## Crystals with the half-Heusler structure, calculated Young's modulus and lattice parameter a

Listed are 6 crystals with the half-Heusler structure with their Young's modulus and lattice parameter a, as calculated with AM05 in VASP 6.6.1.

```
crystal	Young's modulus (GPa)	a (Å)
ThPdSn	118.8	6.709
ThPtSn	123.5	6.731
ThNiSn	136.2	6.494
TiPdGe	147.1	5.879
ZrPdGe	157.1	6.086
HfPdGe	161.3	6.051
```

The lattice parameter a is largest for ThPtSn, at 6.731 Å, and smallest for TiPdGe, at 5.879 Å. A larger lattice parameter a generally goes with a lower Young's modulus in this set. ThPtSn departs from this. Its lattice parameter a is larger than that of ThPdSn (6.731 Å against 6.709 Å), yet its Young's modulus is higher (123.5 GPa against 118.8 GPa). The series ThNiSn 6.494 Å, ThPdSn 6.709 Å, ThPtSn 6.731 Å varies one element down a group, and the lattice parameter a goes up with every step. The mean lattice parameter a is 6.005 Å for the 3 crystals that contain germanium and 6.645 Å for the remainder.